## Results for point defects in crystals that contain arsenic: outward shift of the neighbours and maximum shift of a host atom

This table holds calculated outward shift of the neighbours and maximum shift of a host atom for 17 point defects in crystals that contain arsenic. The calculations were done in tblite at the GFN1-xTB level.

| crystal | crystal structure | defect | mean outward shift of neighbours (Å) | max. shift of a host atom (Å) |
|---|---|---|---|---|
| In3AsP2 | Imm2 | As vacancy, cell of 29 atoms | -0.466 | 0.68 |
| In2AsP | R3m | P vacancy, cell of 27 atoms | -0.418 | 1.05 |
| AlGa5As4P2 | R3 | P vacancy (next to 4 Ga), cell of 23 atoms | -0.370 | 0.68 |
| GaAlAs2 | C2 | Ga vacancy (site 2 of 2), cell of 35 atoms | -0.235 | 0.28 |
| AlGa2As3 | P3m1 | Al-on-Ga antisite (site 2 of 4), cell of 36 atoms | -0.066 | 0.07 |
| Al6As5P | P3m1 | P-on-As antisite (site 4 of 5), cell of 36 atoms | -0.054 | 0.06 |
| Al6AsP5 | P-4m2 | P-on-As antisite, cell of 48 atoms | -0.052 | 0.05 |
| Al5GaAs3P3 | P3m1 | P-on-As antisite (site 2 of 3), cell of 48 atoms | -0.045 | 0.06 |
| Ga4SbAsP2 | R3m | P-on-As antisite, cell of 32 atoms | -0.037 | 0.04 |
| Ga8Sb2As3P3 | Pm | As-on-Ga antisite (site 2 of 8), cell of 32 atoms | 0.019 | 0.36 |
| BAs | – | As-on-B antisite, sheet, cell of 32 atoms | 0.025 | 0.23 |
| Ga3InAsP3 | P3m1 | Ga-on-As antisite, cell of 32 atoms | 0.032 | 0.11 |
| Al3Ga2As5 | R3m | As-on-Ga antisite (site 2 of 2), cell of 30 atoms | 0.061 | 0.57 |
| Al4GaAs5 | I-4 | Ga-on-Al antisite, cell of 30 atoms | 0.069 | 0.07 |
| Al2AsP | P3m1 | P-on-Al antisite (next to 3 As and 1 P), cell of 36 atoms | 0.120 | 0.38 |
| GaIn2AsP2 | P3m1 | In-on-As antisite, cell of 24 atoms | 0.203 | 0.34 |
| AlAs | zinc blende | As-on-Al antisite, cell of 54 atoms | 0.240 | 0.24 |

The largest maximum shift of a host atom in the table belongs to the P vacancy in In2AsP, at 1.05 Å. The smallest belongs to the P-on-As antisite in Ga4SbAsP2, at 0.04 Å. In this table, the maximum shift of a host atom and the outward shift of the neighbours show no clear relation.